Net spin moment per atom and volume per atom of crystals that contain manganese

The table below lists the net spin moment per atom and volume per atom of 10 crystals that contain manganese, as calculated with r2SCAN in the unnamed code.

```
crystal     structure  net moment per atom (μB)  volume per atom (Å³)
MnCdTe2         P-4m2                      1.25                33.581
K2MnS2           Ibam                      1.00                27.291
MnCu3Se2S2       Cmm2                      0.25                20.683
MnPbO2           Cmcm                      0.76                17.831
Mn5Ge2           C2/c                      2.53                14.775
MnFeNi2Pt4     I4/mmm                      1.32                13.675
MnFeNiPt         Pmm2                      0.00                13.226
MnNi6Pt        P4/mmm                      1.09                11.588
MgMnW2O8           P2                      0.42                11.171
MnHO2          Pmn2_1                      1.00                 8.494
```

The smallest volume per atom is obtained for MnHO2, with 8.494 Å³, and the largest for MnCdTe2, with 33.581 Å³. The values of the net spin moment per atom and of the volume per atom show no evident relation to each other in this table. The 3 crystals that contain oxygen have a mean volume per atom of 12.499 Å³, the others one of 19.260 Å³.

No statement on whether all of these crystals can be made follows from calculations of this kind, and some of them exist only on paper.